LDA calculations in CP2K 2026.2 supplied the change in volume per atom, density of states near the Fermi level and distance to the site's neighbours of the 6 point defects in crystals that contain scandium in the following table.

```json
[
  {"crystal": "YSc4N5", "crystal structure": "I4/mmm", "defect": "20% O", "change in volume (%)": -1.369, "DOS within 0.4 eV of the Fermi level (states/eV per atom)": 0.1, "mean distance to neighbours (Å)": 2.31},
  {"crystal": "ScB2", "crystal structure": "P6/mmm", "defect": "N-doped, cell of 24 atoms", "change in volume (%)": -2.121, "DOS within 0.4 eV of the Fermi level (states/eV per atom)": 0.3, "mean distance to neighbours (Å)": 1.77},
  {"crystal": "ScAl3", "crystal structure": "P4/mmm", "defect": "8.33% Ge, −1.5% biaxial strain in the (001) plane", "change in volume (%)": 0.366, "DOS within 0.4 eV of the Fermi level (states/eV per atom)": 0.3, "mean distance to neighbours (Å)": 2.86},
  {"crystal": "ScAlInAs3", "crystal structure": "P3m1", "defect": "16.7% C", "change in volume (%)": -8.357, "DOS within 0.4 eV of the Fermi level (states/eV per atom)": 0.4, "mean distance to neighbours (Å)": 2.38},
  {"crystal": "Sc2C", "crystal structure": "CdI2 type", "defect": "Si-doped, cell of 27 atoms", "change in volume (%)": 3.733, "DOS within 0.4 eV of the Fermi level (states/eV per atom)": 0.9, "mean distance to neighbours (Å)": 2.50},
  {"crystal": "Mg2Sc", "crystal structure": "P6_3/mmc", "defect": "6.25% Al", "change in volume (%)": -1.534, "DOS within 0.4 eV of the Fermi level (states/eV per atom)": 1.0, "mean distance to neighbours (Å)": 3.12}
]
```

The distance to the site's neighbours and the density of states near the Fermi level broadly go together: crystals whose distance to the site's neighbours is larger mostly have a higher density of states near the Fermi level. ScAl3 with 8.33% Ge and ScAlInAs3 with 16.7% C do not fit the pattern. With 2.86 Å, ScAl3 with 8.33% Ge has a larger distance to the site's neighbours than ScAlInAs3 with 16.7% C with 2.38 Å, yet the density of states near the Fermi level of ScAl3 with 8.33% Ge (0.3 states/eV per atom) is lower than that of ScAlInAs3 with 16.7% C (0.4 states/eV per atom).